Below, the maximum atomic spin moment and gap between filled and empty levels of 6 point defects in crystals that contain germanium are shown. These values were obtained from rev-vdW-DF2 calculations in VASP. For the structures, an earlier relaxation with PBE was used.

| crystal | crystal structure | defect | max. spin moment of an atom (μB) | gap between filled and empty levels (eV) |
|---|---|---|---|---|
| Si3Ge5 | P3m1 | Si vacancy (site 2 of 3), cell of 31 atoms | 0.00 | 0.000 |
| Ti3GeO8 | P2/m | Ti vacancy (site 2 of 2), cell of 47 atoms | 0.00 | 0.000 |
| Si5GeN8 | Pm | Bi-doped, cell of 42 atoms | 0.18 | 0.119 |
| Si2GeO6 | C2 | 25% Al | 0.21 | 0.000 |
| Ge3N4 | P6_3/m | C-doped, cell of 28 atoms | 0.38 | 0.372 |
| GeO2 | P4_32_12 | Ge vacancy, cell of 23 atoms | 0.79 | 1.081 |

On the whole, the gap between filled and empty levels is larger in crystals whose maximum atomic spin moment is larger. The trend is not without exceptions. Si2GeO6 with 25% Al is an exception. Its maximum atomic spin moment is larger than that of Bi-doped Si5GeN8 (0.21 μB against 0.18 μB). Yet its gap between filled and empty levels, 0.000 eV, is smaller than that of Bi-doped Si5GeN8, 0.119 eV. A mean gap between filled and empty levels of 0.040 eV is obtained for the 3 crystals that contain silicon. The remaining crystals give 0.484 eV.